Young's modulus, Poisson's ratio and mean nearest-neighbour distance for a set of crystals that contain tungsten

Listed below are 7 crystals that contain tungsten. For each, the Young's modulus, Poisson's ratio and mean nearest-neighbour distance were obtained by calculation with r2SCAN+rVV10 in VASP 6.6.1.

| crystal | Young's modulus (GPa) | Poisson's ratio | mean nearest-neighbour distance (Å) |
|---|---|---|---|
| WSnSe2S2 (P3m1) | 66.42 | 0.24 | 2.5348 |
| WMoTe4 (P-6m2) | 73.75 | 0.19 | 2.7224 |
| WMoTe2S2 (P-6m2) | 81.09 | 0.23 | 2.5745 |
| WS2 (CdI2 type) | 90.68 | 0.21 | 2.4158 |
| WO2 (P6_3/mmc) | 175.44 | 0.26 | 2.0374 |
| WO3 (P4/nmm) | 254.89 | 0.26 | 1.8203 |
| WN (WC type) | 482.63 | 0.31 | 2.1872 |

With respect to the mean nearest-neighbour distance, the extremes are WMoTe4 at 2.7224 Å and WO3 at 1.8203 Å. The Young's modulus and the mean nearest-neighbour distance tend to move in opposite directions across the table. A counterexample is provided by WMoTe4 and WSnSe2S2. The Young's modulus is 73.75 GPa for WMoTe4 and 66.42 GPa for WSnSe2S2, so that of WMoTe4 is higher. The mean nearest-neighbour distance is 2.7224 Å for WMoTe4 and 2.5348 Å for WSnSe2S2, so that of WMoTe4 is larger.